Effective hole mass, mean nearest-neighbour distance, band gap and energy above the bulk, calculated for single layers

Listed below are effective hole mass, mean nearest-neighbour distance, band gap and energy above the bulk of 9 single layers. All values were calculated with rVV10 using the unnamed code.

| crystal | hole mass (mₑ) | mean nearest-neighbour distance (Å) | band gap (eV) | energy above the bulk (J/m²) |
|---|---|---|---|---|
| GeSnF4 | 2.292 | 2.01 | 3.912 | 0.46 |
| FeSn2C6N6 | 2.879 | 1.36 | 3.428 | 0.47 |
| MgMn2O8 | 2.042 | 1.65 | 1.775 | 0.33 |
| SnS2 | 0.486 | 2.62 | 1.432 | 0.34 |
| Al2Se5 | 1.893 | 2.45 | 1.429 | 0.33 |
| In2SeS | 3.560 | 2.63 | 1.411 | 0.31 |
| ScBiSb2Te6 | 0.831 | 3.00 | 0.901 | 0.41 |
| Bi2Te3 | 0.555 | 3.15 | 0.813 | 0.41 |
| PbAs2Te2Se2 | 0.209 | 2.91 | 0.594 | 0.43 |

Band gap and mean nearest-neighbour distance tend to move in opposite directions in this table. An exception is GeSnF4. Its band gap, 3.912 eV, is larger than that of FeSn2C6N6, 3.428 eV, but its mean nearest-neighbour distance, 2.01 Å, is larger than the 1.36 Å of FeSn2C6N6. The mean nearest-neighbour distance is largest for Bi2Te3 and smallest for FeSn2C6N6.